### Calculated longitudinal speed of sound, mean nearest-neighbour distance and Debye temperature for crystals of space group P2_1/c

This table covers 15 crystals of space group P2_1/c. Its columns hold the longitudinal speed of sound, mean nearest-neighbour distance and Debye temperature, which we obtain from SevenNet-0 calculations in SevenNet 0.13.0.

| crystal | longitudinal speed of sound (km/s) | mean nearest-neighbour distance (Å) | elastic Debye temperature (K) |
|---|---|---|---|
| Mg3N2O8 | 6.910 | 1.530 | 572.09 |
| HfZn2SiO6 | 6.955 | 1.883 | 564.41 |
| Na2TaSbO6 | 6.293 | 2.075 | 549.32 |
| NbRuO4 | 6.911 | 2.035 | 477.40 |
| HfO2 | 5.372 | 2.085 | 439.58 |
| TaNbO4 | 6.263 | 2.032 | 429.06 |
| HfNbO4 | 6.216 | 2.078 | 416.15 |
| HfMoO4 | 5.922 | 2.049 | 415.57 |
| CdGeN2 | 5.242 | 1.969 | 357.03 |
| SrLa2SnO6 | 4.770 | 2.196 | 340.65 |
| Na2CuGe2O6 | 4.078 | 1.868 | 298.11 |
| Rh2SiGe | 4.515 | 2.451 | 266.68 |
| GeSnN2 | 3.183 | 1.927 | 223.13 |
| MgCoTe4 | 3.463 | 2.647 | 189.83 |
| CaMgTe4 | 2.949 | 2.868 | 117.66 |

Of all entries, HfZn2SiO6 shows the highest longitudinal speed of sound (6.955 km/s), while CaMgTe4 shows the lowest longitudinal speed of sound (2.949 km/s). Crystals with a higher Debye temperature mostly have a higher longitudinal speed of sound as well. The tendency fails for HfO2 against HfNbO4: the Debye temperature of HfO2 is higher (439.58 K versus 416.15 K), and still its longitudinal speed of sound is lower (5.372 km/s versus 6.216 km/s). The mean longitudinal speed of sound comes to 5.969 km/s for the 10 crystals that contain oxygen, against 3.870 km/s for the rest.